Quasiparticle mass enhancement, maximum instantaneous d-shell moment and maximum lasting d-shell moment of selected crystals of three elements

Calculated values of quasiparticle mass enhancement, maximum instantaneous d-shell moment and maximum lasting d-shell moment are tabulated for 7 crystals of three elements. The method is PBEsol+DMFT and the program w2dynamics 1.1.5 on the bands of Quantum ESPRESSO 7.5. The crystal structures had previously been relaxed with r2SCAN. The calculations assume a paramagnet at 600 K. The mean atomic mass needs no calculation beyond the formula itself.

```
crystal   structure  mean atomic mass (u)  mass enhancement  max. instantaneous moment of a d shell (μB)  max. lasting moment of a d shell (μB)
GaPd5P       P4/mmm                  90.4              1.03                                        0.753                                  0.009
Nb2Al3Ni   P6_3/mmc                  54.2              1.14                                        1.740                                  0.084
HfAlCo2      P4/mmm                  80.8              1.56                                        1.414                                  0.299
Ti3SbO2       P-3m1                  49.6              1.38                                        1.621                                  0.309
TiVC         P4/nmm                  36.9              1.42                                        1.907                                  0.415
Al2NiPt5     I4/mmm                 136.0              1.59                                        1.042                                  0.451
RuSiO4         Cmmm                  32.2              2.14                                        1.741                                  0.895
```

Where the quasiparticle mass enhancement is larger, the maximum lasting d-shell moment is mostly larger too. Compare HfAlCo2 with Ti3SbO2: the quasiparticle mass enhancement is 1.56 and 1.38 respectively, so HfAlCo2 has the larger quasiparticle mass enhancement, yet its maximum lasting d-shell moment is smaller (0.299 μB against 0.309 μB). The largest quasiparticle mass enhancement belongs to RuSiO4 (2.14) and the smallest to GaPd5P (1.03).